**Calculated shear modulus and Poisson's ratio: crystals of space group I-42d**

Here 13 crystals of space group I-42d are listed with shear modulus and Poisson's ratio. These values were calculated in SIESTA with LDA. The mean atomic mass is taken from the formula, not from the calculations.

```
crystal	mean atomic mass (u)	shear modulus (GPa)	Poisson's ratio
CO2	15	130.87	0.1804
ZnGeAs2	72	38.90	0.2644
MgSiN2	20	96.03	0.2723
ZnSnAs2	83	32.46	0.2821
MgSiAs2	51	28.10	0.3118
TlCuTe2	131	16.78	0.3465
GaAgTe2	108	18.86	0.3531
AlAgTe2	98	18.37	0.3569
GaAuTe2	130	18.80	0.3604
AlAuTe2	120	18.39	0.3659
AgInTe2	119	15.06	0.3692
AgGaS2	60	20.46	0.3790
InAgSe2	95	13.81	0.3988
```

In most pairs of crystals, the one with the higher shear modulus has the lower Poisson's ratio. Compare AgGaS2 with TlCuTe2. The shear modulus of AgGaS2 is higher: 20.46 GPa against 16.78 GPa. The Poisson's ratio of AgGaS2 is higher: 0.3790 against 0.3465. Of the crystals in the table, InAgSe2 has the highest Poisson's ratio, at 0.3988. The lowest Poisson's ratio belongs to CO2, at 0.1804.